## Results for films that contain potassium: electron affinity, ionisation energy and minimum direct gap

For 7 films that contain potassium, the table gives the electron affinity, ionisation energy and minimum direct gap calculated with PBE+D4 in VASP. Relaxation of the structures had been done with PBE in advance.

| crystal | crystal structure | film | electron affinity (eV) | ionisation energy (eV) | minimum direct gap (eV) |
|---|---|---|---|---|---|
| KAlF4(100) | – | 7 Å, F at the surface | 2.7 | 9.06 | 6.37 |
| KAlHF3(100) | – | 7 Å, H at the surface | 1.6 | 7.20 | 5.91 |
| KAlClF3(100) | – | 7 Å, Cl at the surface | 2.7 | 7.79 | 5.13 |
| KAlBrF3(100) | – | 7 Å, Br at the surface | 2.6 | 7.02 | 4.44 |
| KCl(110) | CsCl type | 16.3 Å | 1.3 | 5.56 | 4.25 |
| K2BrCl(11-20) | R-3m | 9.2 Å | 1.7 | 5.66 | 4.00 |
| KI(110) | CsCl type | 12.3 Å | 2.0 | 5.04 | 3.04 |

As a rule, a larger minimum direct gap goes with a higher ionisation energy in this table, though not in every case. Against the tendency, KAlHF3(100) has a larger minimum direct gap than KAlClF3(100) (5.91 eV against 5.13 eV) and still an ionisation energy that is lower, 7.20 eV against 7.79 eV. Of all entries, KAlF4(100) has the largest minimum direct gap, at 6.37 eV, and KI(110) the smallest, at 3.04 eV. A mean minimum direct gap of 5.46 eV is found for the 4 crystals that contain fluorine, against 3.76 eV for the others.